For 14 crystals that contain cadmium, the band gaps were calculated with PBE using GPAW 26.7.0 with local orbitals. The values are given below. Unlike the other columns, the mean atomic mass is taken from the formula rather than from the calculations.

| crystal | structure | band gap (eV) | mean atomic mass (u) |
|---|---|---|---|
| HgCdSe2 | C2 | 0.392 | 117.74 |
| HgCdSe2 | P3m1 | 0.000 | 117.74 |
| Mn3ZnCd2Te6 | P312 | 0.000 | 101.72 |
| Cd2TeS | P4/mmm | 0.000 | 96.12 |
| CdHgS2 | C2 | 0.766 | 94.28 |
| Y2GaCd2As | Amm2 | 0.000 | 91.21 |
| ZnCd3Te2S2 | Pm | 0.000 | 90.24 |
| Zn2Cd2TeS3 | P3m1 | 0.000 | 72.42 |
| MgCd2SeS2 | P3m1 | 1.381 | 65.37 |
| HfCd4SnO8 | P2/m | 0.835 | 62.49 |
| MgCd3S4 | Amm2 | 1.447 | 61.22 |
| MgZn5Cd2S8 | P3m1 | 1.584 | 52.03 |
| ZnCdGe2O6 | R3 | 1.574 | 41.90 |
| MgZn2CdO4 | Pm | 0.716 | 41.43 |

Band gap and mean atomic mass run roughly against each other: the crystals with a larger band gap mostly have a lower mean atomic mass. Exceptions exist, such as HgCdSe2 (C2) compared with Y2GaCd2As. The band gap of HgCdSe2 (C2) (0.392 eV) is larger than that of Y2GaCd2As (0.000 eV), but its mean atomic mass (117.74 u) is higher than 91.21 u. Of the crystals listed, 4 contain magnesium. Their mean band gap is 1.282 eV, against 0.357 eV for the remainder.

With PBE, calculated band gaps tend to come out smaller than the measured values.